Calculated densities of states near the Fermi level of crystals of space group Pm

We calculated the densities of states near the Fermi level of 11 crystals of space group Pm. The method was r2SCAN. The calculations ran in VASP 6.6.1. The atomic positions and cells had already been relaxed with PBE. Unlike the other values, the mean atomic mass is fixed by the formula.

```
crystal      mean atomic mass (u)  DOS within 0.2 eV of the Fermi level (states/eV per atom)
Si4Ge3C                     42.78                                                      0.107
YAuH2O4                     43.99                                                      0.298
Ni3PdSi4                    49.35                                                      0.260
Ni3PdSi3Ge                  54.92                                                      0.298
Nb2Ni2Si3Ge                 57.51                                                      0.431
CoNi2PtSi4                  60.47                                                      0.268
Zr3WSi4                     71.23                                                      0.466
Ni3Cu3Sn2                   75.52                                                      0.484
TiCoPt2Si4                  76.16                                                      0.297
Ni2Pd2PtSi3                 76.20                                                      0.432
Ta3AgW4                    173.26                                                      0.684
```

The density of states near the Fermi level and the mean atomic mass tend to rise together. There may be exceptions. An exception is Nb2Ni2Si3Ge. Its density of states near the Fermi level of 0.431 states/eV per atom is higher than the 0.297 states/eV per atom of TiCoPt2Si4. Its mean atomic mass of 57.51 u is lower than the 76.16 u of TiCoPt2Si4.

Averaged over the 8 crystals that contain silicon, the density of states near the Fermi level is 0.320 states/eV per atom. Averaged over the others, it is 0.489 states/eV per atom. Ta3AgW4 has the highest density of states near the Fermi level, with 0.684 states/eV per atom. Si4Ge3C has the lowest, with 0.107 states/eV per atom.